### Crystals that contain vanadium: volume per atom, formation energy and density

This record gives calculated volume per atom, formation energy and density for 10 crystals that contain vanadium. The calculations were run in MACE with MACE-MPA-0. Unlike the other columns, the mean atomic mass came directly from the composition.

```
crystal            volume per atom (Å³)  formation energy (eV/atom)  density (g/cm³)  mean atomic mass (u)
Hf3V2 (P3m1)                       19.1                       0.247           11.096                127.47
VNiPt (Pmmm)                       13.2                      -0.389           12.793                101.57
Ta3VWC5 (Imm2)                     10.7                      -0.445           13.025                 83.77
VWN2 (Imm2)                         9.4                      -0.623           11.613                 65.70
HfNb4VN6 (P3m1)                    10.8                      -1.092            8.803                 57.09
HfNbV2N4 (P4/mmm)                  10.3                      -1.173            8.675                 53.66
VMo2Si5Ge (Cm)                     13.5                      -0.433            6.224                 50.66
ZrVC2 (R-3m)                       11.0                      -0.582            6.297                 41.55
ZrV2N3 (P-3m1)                      9.8                      -1.211            6.618                 39.19
ZrTiV2N4 (P2/m)                     9.7                      -1.326            6.339                 37.13
```

In most cases, the crystals with the larger volume per atom also showed the higher formation energy. Against the tendency, HfNbV2N4 shows a larger volume per atom than VWN2 (10.3 Å³ vs. 9.4 Å³), while its formation energy is lower (-1.173 eV/atom vs. -0.623 eV/atom).